### Calculated Poisson's ratio and volume per atom of crystals of space group Cm

Below are the Poisson's ratio and volume per atom of 15 crystals of space group Cm, all calculated in the unnamed plane-wave code at the PBE level.

\begin{tabular}{lrr}
\hline
crystal & Poisson's ratio & volume per atom (Å³) \\
\hline
GaAlSb2 & 0.25 & 30.1 \\
Sn4TeSe2S5 & 0.25 & 26.6 \\
Al3InSb2P2 & 0.26 & 26.5 \\
Si2Ge4SnPb & 0.23 & 26.3 \\
Al6Sb3AsP2 & 0.26 & 25.7 \\
Al3Ga3Sb2As4 & 0.24 & 25.6 \\
AlInP2 & 0.27 & 23.4 \\
Ca2Mg4AsN3 & 0.26 & 15.9 \\
YAlIn2N4 & 0.33 & 15.1 \\
ScAlIn4N6 & 0.31 & 14.8 \\
ZrHf2SnO8 & 0.38 & 14.4 \\
AlIn2N3 & 0.29 & 14.0 \\
ScAl2GaIn2N6 & 0.30 & 13.2 \\
Zn2SiSnO6 & 0.30 & 12.4 \\
Al3GaB2N6 & 0.26 & 9.1 \\
\hline
\end{tabular}

The Poisson's ratio is highest for ZrHf2SnO8, at 0.38, and lowest for Si2Ge4SnPb, at 0.23. Where the Poisson's ratio is higher, the volume per atom tends to be smaller. YAlIn2N4 goes against this: its Poisson's ratio is higher than that of Al3GaB2N6 (0.33 against 0.26), yet its volume per atom is larger (15.1 Å³ against 9.1 Å³). The same holds for Al3InSb2P2 relative to Al3Ga3Sb2As4: with 0.26 against 0.24, Al3InSb2P2 has the higher Poisson's ratio, and its volume per atom is nevertheless larger, at 26.5 Å³ against 25.6 Å³. The 4 crystals that contain antimony have a mean Poisson's ratio of 0.25, the others one of 0.29.